Computed values of band gap, mean nearest-neighbour distance and layer spacing for sheets that contain sulfur

Calculated values of the band gap, mean nearest-neighbour distance and layer spacing are given below for 11 sheets that contain sulfur. They were obtained with PBE+D3, using CP2K 2026.2.

| crystal | form | band gap (eV) | mean nearest-neighbour distance (Å) | layer spacing (Å) |
|---|---|---|---|---|
| Al2CuS4 | parallel, S over a deeper S | 0.000 | 2.27 | 11.854 |
| Sb4Te3Se2S | 2 layers | 0.391 | 2.92 | 9.887 |
| Sb2S3 | 3 layers | 0.451 | 2.72 | 9.239 |
| Bi2Se2S | 2 layers | 0.543 | 2.90 | 9.505 |
| Sn2Se3S | 3 layers | 0.636 | 2.70 | 6.043 |
| SnSeS | 4 layers | 0.677 | 2.67 | 6.100 |
| Bi2S3 | 2 layers | 0.703 | 2.81 | 9.157 |
| In2SeS | 3 layers | 0.871 | 2.61 | 8.281 |
| InBi2SbS6 | 2 layers | 1.008 | 2.59 | 8.892 |
| Cd2SbPS6 | 2 layers | 1.106 | 2.32 | 6.657 |
| SnS2 | 3 layers | 1.320 | 2.61 | 5.811 |

Crystals with a larger layer spacing tend to have a smaller band gap. Comparison of InBi2SbS6 with Sn2Se3S shows a departure from this pattern. The layer spacing of InBi2SbS6 is larger (8.892 Å compared with 6.043 Å), whereas its band gap is larger (1.008 eV compared with 0.636 eV).

Among the crystals listed, Al2CuS4 has the largest layer spacing, at 11.854 Å, whereas the smallest layer spacing, 5.811 Å, belongs to SnS2. A mean layer spacing of 5.985 Å is obtained for the 3 crystals that contain tin, as compared with 9.184 Å for the others.